We calculate the effective hole mass and band gap of 10 crystals that contain germanium. We use r2SCAN and run the calculations in VASP. The table below shows the results. The geometries are those relaxed with rVV10, not with the method used for the values. We list the mean atomic mass for comparison. It comes from the formula, not from the calculations.

| crystal | structure | hole mass (mₑ) | band gap (eV) | mean atomic mass (u) |
|---|---|---|---|---|
| MgGe3O4 | Amm2 | 1.48 | 1.63 | 38.3 |
| MgGeSn2O4 | Pm | 1.08 | 1.35 | 49.8 |
| Ge4Se3S | Pm | 0.65 | 1.21 | 69.9 |
| Sc3GeSbSe7 | P3m1 | 1.08 | 1.07 | 73.5 |
| Ge2SnPbSe4 | Pm | 0.44 | 0.96 | 98.4 |
| ScGeSnSbSe2S3 | P3m1 | 1.06 | 0.70 | 68.0 |
| GeBiSbSe4 | R3m | 0.57 | 0.44 | 102.8 |
| GeBi2Te4 | R3m | 0.28 | 0.42 | 143.0 |
| ScGe2SbTe5 | P3m1 | 0.12 | 0.42 | 105.6 |
| GeBiSbTe4 | R3m | 0.40 | 0.41 | 130.5 |

The band gap ranges from 0.41 eV for GeBiSbTe4 to 1.63 eV for MgGe3O4. Crystals with a higher mean atomic mass mostly have a smaller band gap.

An exception is Sc3GeSbSe7 against ScGeSnSbSe2S3: Sc3GeSbSe7 has the higher mean atomic mass of the two (73.5 u against 68.0 u), yet its band gap of 1.07 eV is larger than that of ScGeSnSbSe2S3 (0.70 eV). The mean band gap is 0.42 eV for the 3 crystals that contain tellurium and 1.05 eV for all others.